## Longitudinal speed of sound, volume per atom and elastic constant C44 computed for a set of crystals of space group P-6m2 that contain oxygen

The longitudinal speed of sound, volume per atom and elastic constant C44 of 11 crystals of space group P-6m2 that contain oxygen were computed at the MACE-MPA-0 level with MACE 0.3.16. The table below collects the results.

```
crystal    longitudinal speed of sound (km/s)  volume per atom (Å³)  C44 (GPa)
La2FeBiO6                                 5.2                16.441       50.5
Y2Te2O                                    3.3                27.803        3.4
MgIn2GeO6                                 6.0                12.317       70.3
In2CO                                     4.5                15.691       47.4
CsCa4AsO3                                 4.3                26.194       11.0
Ga2CuAuO4                                 4.9                12.078       25.5
Na2CdSnO4                                 4.5                15.443       32.8
Ga2CO                                     6.5                12.314       80.9
RbCa4AsO3                                 4.2                24.962        6.8
KCa4AsO3                                  5.0                24.219       12.8
YGaIn2O6                                  5.9                13.642       53.0
```

At 80.9 GPa, Ga2CO showed the highest elastic constant C44 of the table. Y2Te2O showed the lowest elastic constant C44, at 3.4 GPa. Crystals with a higher longitudinal speed of sound mostly had a higher elastic constant C44 as well. Against this tendency, the elastic constant C44 of KCa4AsO3 (12.8 GPa) was lower than that of In2CO (47.4 GPa), even though its longitudinal speed of sound was higher (5.0 km/s against 4.5 km/s). For KCa4AsO3 12.8 GPa, RbCa4AsO3 6.8 GPa, CsCa4AsO3 11.0 GPa, in which one element moved down its group, the elastic constant C44 did not follow a single direction.